**Band gap and effective electron mass of crystals that contain lithium: calculated values**

Listed below are 6 crystals that contain lithium together with their band gap and effective electron mass. These quantities were computed with PBE, and the calculations were run in FLEUR. The mean atomic mass follows from the formula of each compound and is included for reference, not as a calculated result.

| crystal | band gap (eV) | mean atomic mass (u) | electron mass (mₑ) |
|---|---|---|---|
| LiI (NiAs type) | 4.237 | 66.92 | 0.296 |
| Li8S3O (Pm-3m) | 3.027 | 13.97 | 0.466 |
| KNaLi2Se2 (P4mm) | 2.157 | 38.98 | 0.261 |
| LiAgF2 (P3m1) | 1.668 | 38.20 | 0.788 |
| Li4InAg3S4 (P-43m) | 1.026 | 49.54 | 0.735 |
| NaLiV2O4 (P-3m1) | 0.816 | 24.48 | 1.306 |

In general, the effective electron mass tends to be smaller where the band gap is larger. A counterexample is provided by LiI and KNaLi2Se2. With a band gap of 4.237 eV, LiI exceeds the 2.157 eV of KNaLi2Se2 in this respect, yet its effective electron mass is larger: 0.296 mₑ, as opposed to 0.261 mₑ for KNaLi2Se2. Among the crystals in the table, LiI has the largest band gap, at 4.237 eV, and NaLiV2O4 has the smallest band gap, at 0.816 eV.